We calculate the Drude plasma energy and minimum optical phonon frequency of 14 crystals of two elements with r2SCAN, using the unnamed code, and collect the results in the table below.

| crystal | structure | Drude plasma energy (eV) | min. optical phonon at Γ (cm⁻¹) |
|---|---|---|---|
| RuO2 | rutile | 3.40 | 182 |
| NbSi2 | Fddd | 3.69 | 200 |
| TiCu | P4/nmm | 4.31 | 180 |
| HfZn3 | Fm-3m | 4.65 | 132 |
| TiCu2 | P6/mmm | 5.20 | 80 |
| HfRh3 | Cu3Au type | 6.13 | 132 |
| AgPt | P4/nmm | 6.14 | 75 |
| Mg2Sb | antifluorite | 6.44 | 168 |
| AgMo3 | Cu3Au type | 6.75 | 158 |
| Cu3Pt | Cu3Au type | 6.80 | 138 |
| VMo3 | Immm | 7.24 | 185 |
| NiRu | P4/mmm | 7.62 | 184 |
| Al2Au | antifluorite | 7.70 | 230 |
| Ta3Nb | P4/mmm | 8.66 | 98 |

The minimum optical phonon frequency ranges from 75 cm⁻¹ for AgPt up to 230 cm⁻¹ for Al2Au. The minimum optical phonon frequency goes up and down with no clear dependence on the Drude plasma energy.